Calculated mean nearest-neighbour distance, density and formation energy are given for 13 crystals of space group Pmmm, using PBEsol as implemented in GPAW 26.7.0.

\begin{tabular}{lrrr}
\hline
crystal & mean nearest-neighbour distance (Å) & density (g/cm³) & formation energy (eV/atom) \\
\hline
Ta3W5 & 2.7521 & 18.62 & -0.08 \\
AlCoNiIr & 2.5612 & 11.62 & -0.32 \\
Mn2NiPt & 2.5686 & 11.37 & -0.05 \\
Ta2NbWGe8 & 2.7313 & 10.79 & -0.26 \\
InCuAgRh & 2.7125 & 10.55 & -0.14 \\
NiCu3 & 2.4888 & 9.30 & 0.01 \\
MnCoNi2 & 2.4428 & 8.89 & 0.01 \\
Ga3In5 & 3.1061 & 7.23 & 0.03 \\
MnCdTe2 & 2.9143 & 7.03 & -0.06 \\
VMoSi2 & 2.5020 & 6.29 & -0.26 \\
Zr2Al12WMo & 2.7230 & 5.12 & -0.34 \\
ZrTi2VSi4 & 2.6021 & 4.95 & -0.51 \\
Ti3Al5 & 2.7439 & 3.69 & -0.42 \\
\hline
\end{tabular}

Across these crystals, mean nearest-neighbour distance does not follow density in any evident way. With 3.1061 Å, the mean nearest-neighbour distance of Ga3In5 is the largest in the set. At the other end, MnCoNi2 has 2.4428 Å.